### Computed values of effective electron mass and minimum direct gap for crystals of three elements

The table lists the effective electron mass and minimum direct gap of 10 crystals of three elements, as calculated with PBE+D3(BJ) in Quantum ESPRESSO. Prior to the calculations, each crystal structure had been relaxed with PBE. The mean atomic mass is given by the formula of each crystal and does not come from the calculations.

| crystal | structure | electron mass (mₑ) | minimum direct gap (eV) | mean atomic mass (u) |
|---|---|---|---|---|
| GaPO4 | P3_121 | 0.520 | 4.567 | 27.4 |
| CaAs2O6 | P-31m | 0.463 | 3.586 | 31.8 |
| CdAs2O6 | P-31m | 0.247 | 2.217 | 39.8 |
| Al2AsP | R3m | 0.328 | 2.084 | 40.0 |
| AlAgO2 | R-3m | 0.274 | 1.729 | 41.7 |
| MgZnTe2 | P-4m2 | 0.126 | 1.473 | 86.2 |
| K5LiSe3 | P-62m | 0.296 | 1.413 | 48.8 |
| GaIn3O6 | R3 | 0.152 | 1.265 | 51.0 |
| MgZnTe2 | P3m1 | 0.111 | 1.225 | 86.2 |
| GaInP2 | P3m1 | 0.066 | 0.649 | 61.6 |

The minimum direct gap broadly runs against the mean atomic mass: where the mean atomic mass is higher, the minimum direct gap is mostly smaller. The tendency does not hold for every pair. For MgZnTe2 (P-4m2), the mean atomic mass is higher than for GaIn3O6 (86.2 u and 51.0 u), but the minimum direct gap is larger (1.473 eV and 1.265 eV).

The largest minimum direct gap in the table belongs to GaPO4, at 4.567 eV, and the smallest to GaInP2, at 0.649 eV. The mean minimum direct gap is 2.673 eV for the 5 crystals that contain oxygen and 1.369 eV for the others.